# Table of computed band gaps for crystals that contain nitrogen

Listed below are 15 crystals that contain nitrogen together with their band gaps. These quantities were computed with PBE, and the calculations were run in FLEUR. The crystal structures used in these calculations had previously been relaxed with PBEsol. The mean atomic mass requires no calculation of the crystal, since it is fixed by the chemical formula.

\begin{tabular}{lrrr}
\hline
crystal & structure & band gap (eV) & mean atomic mass (u) \\
\hline
Y2Sc5N7 & C2/m & 0.000 & 35.76 \\
Hf2NbCN2 & P3m1 & 0.000 & 81.65 \\
TiMoN2 & P-3m1 & 0.000 & 42.96 \\
Zr2TiN & P6\_3/mmc & 0.000 & 61.08 \\
W2MoN3 & P-6m2 & 0.000 & 84.28 \\
HfCr2N3 & I4/mmm & 0.000 & 54.08 \\
MoN & WC type & 0.000 & 54.98 \\
YInN2 & C2/m & 0.608 & 57.94 \\
AlGa2In2N5 & R-3m & 0.990 & 46.61 \\
NbNO & I4\_1md & 1.104 & 40.97 \\
InAlN2 & Pmn2\_1 & 1.114 & 42.45 \\
YAl2InN4 & Pmm2 & 1.301 & 39.21 \\
TaAlN2O & C2/m & 1.341 & 50.39 \\
Al2GaN3 & I4/mmm & 2.607 & 27.62 \\
Si3Ge3N8 & R-3m & 2.682 & 29.59 \\
\hline
\end{tabular}

The band gap and the mean atomic mass vary largely in opposite directions: a larger band gap usually coincides with a lower mean atomic mass. A counterexample is provided by TaAlN2O and Y2Sc5N7. With a band gap of 1.341 eV, TaAlN2O exceeds the 0.000 eV of Y2Sc5N7 in this respect, yet its mean atomic mass is higher: 50.39 u, as opposed to 35.76 u for Y2Sc5N7. A comparison of averages gives a mean band gap of 1.471 eV for the 5 crystals that contain aluminium, against 0.439 eV for all other entries.